### Volume per atom, bulk modulus, density and shear modulus computed for a set of crystals that contain silicon

Calculations with PET-OMAD-S in UPET 0.3.1 gave the volume per atom, bulk modulus, density and shear modulus of the 9 crystals that contain silicon listed here.

```
crystal      structure  volume per atom (Å³)  bulk modulus (GPa)  density (g/cm³)  shear modulus (GPa)
SiC          rock salt                   8.2              258.78              4.0               283.32
Hf3Si3N8          P31c                  13.3              161.47              6.5                38.20
Hf3Ti2Si3     P6_3/mcm                  16.7              131.81              8.9                76.38
Si3Ge2Sn3C4         Cm                  16.0              117.30              5.5                37.12
Si9C               I-4                  17.5              104.68              2.5                65.31
Si7Sn            P-43m                  21.6               79.58              3.0                41.31
Si3Ge3Sn2           Pm                  24.4               62.14              4.6                31.75
Cd2SiSnAs4        Aem2                  25.9               56.71              5.4                24.31
Mg6SiGeSn         Imm2                  22.6               47.38              3.0                31.75
```

Of all entries, the bulk modulus of SiC was highest (258.78 GPa), and that of Mg6SiGeSn was lowest (47.38 GPa). A higher bulk modulus generally went together with a smaller volume per atom. Hf3Ti2Si3 and Si3Ge2Sn3C4 did not follow this tendency. Hf3Ti2Si3 had the higher bulk modulus of the two (131.81 GPa against 117.30 GPa), but its volume per atom of 16.7 Å³ was larger than the 16.0 Å³ of Si3Ge2Sn3C4. Whether each of these crystals can actually be made was not shown by the calculations. Some of them exist only on paper.